Listed below are 19 crystals that contain fluorine together with their bulk modulus, elastic constant C11, Poisson's ratio and shear modulus. The values come from PBEsol calculations performed in ABINIT.

<table>
<tr><th>crystal</th><th>structure</th><th>bulk modulus (GPa)</th><th>C11 (GPa)</th><th>Poisson's ratio</th><th>shear modulus (GPa)</th></tr>
<tr><td>LiF</td><td>wurtzite</td><td>55</td><td>84.56</td><td>0.334</td><td>20.4</td></tr>
<tr><td>CsSnF3</td><td>cubic perovskite</td><td>47</td><td>88.07</td><td>0.332</td><td>17.7</td></tr>
<tr><td>RbSnF3</td><td>cubic perovskite</td><td>45</td><td>89.52</td><td>0.348</td><td>15.3</td></tr>
<tr><td>KSnF3</td><td>cubic perovskite</td><td>44</td><td>90.08</td><td>0.360</td><td>13.6</td></tr>
<tr><td>CsHgF3</td><td>cubic perovskite</td><td>57</td><td>93.94</td><td>0.359</td><td>17.7</td></tr>
<tr><td>CsPbF3</td><td>cubic perovskite</td><td>45</td><td>95.39</td><td>0.330</td><td>17.4</td></tr>
<tr><td>CsSrF3</td><td>cubic perovskite</td><td>45</td><td>97.86</td><td>0.287</td><td>22.2</td></tr>
<tr><td>CaPbF4</td><td>R-3m</td><td>80</td><td>109.30</td><td>0.343</td><td>28.0</td></tr>
<tr><td>CsCdF3</td><td>cubic perovskite</td><td>64</td><td>113.47</td><td>0.318</td><td>26.7</td></tr>
<tr><td>KMgF3</td><td>cubic perovskite</td><td>71</td><td>135.05</td><td>0.236</td><td>45.7</td></tr>
<tr><td>BaLiF3</td><td>cubic perovskite</td><td>78</td><td>138.32</td><td>0.247</td><td>47.7</td></tr>
<tr><td>NaMgF3</td><td>cubic perovskite</td><td>75</td><td>154.13</td><td>0.251</td><td>44.7</td></tr>
<tr><td>MgAgF3</td><td>cubic perovskite</td><td>88</td><td>158.32</td><td>0.306</td><td>39.0</td></tr>
<tr><td>LiMgF3</td><td>cubic perovskite</td><td>75</td><td>162.26</td><td>0.263</td><td>42.2</td></tr>
<tr><td>BiF3</td><td>ReO3 type</td><td>68</td><td>179.22</td><td>0.344</td><td>23.8</td></tr>
<tr><td>YF3</td><td>ReO3 type</td><td>78</td><td>207.70</td><td>0.328</td><td>30.1</td></tr>
<tr><td>InF3</td><td>ReO3 type</td><td>91</td><td>228.86</td><td>0.329</td><td>35.1</td></tr>
<tr><td>ScF3</td><td>ReO3 type</td><td>97</td><td>253.64</td><td>0.306</td><td>43.0</td></tr>
<tr><td>AlF3</td><td>ReO3 type</td><td>130</td><td>313.53</td><td>0.243</td><td>80.3</td></tr>
</table>

Taken as a whole, the entries with a higher Poisson's ratio show a lower shear modulus in most cases. One departure concerns InF3 and CsSrF3. The Poisson's ratio is 0.329 for InF3 and 0.287 for CsSrF3, while the shear modulus is 35.1 GPa and 22.2 GPa respectively, so the shear modulus of InF3 is higher despite the higher Poisson's ratio.

The 4 crystals that contain magnesium have a mean Poisson's ratio of 0.264, compared with 0.321 for the others. Of all entries, KSnF3 shows the highest Poisson's ratio (0.360). At the other end stands KMgF3, with 0.236.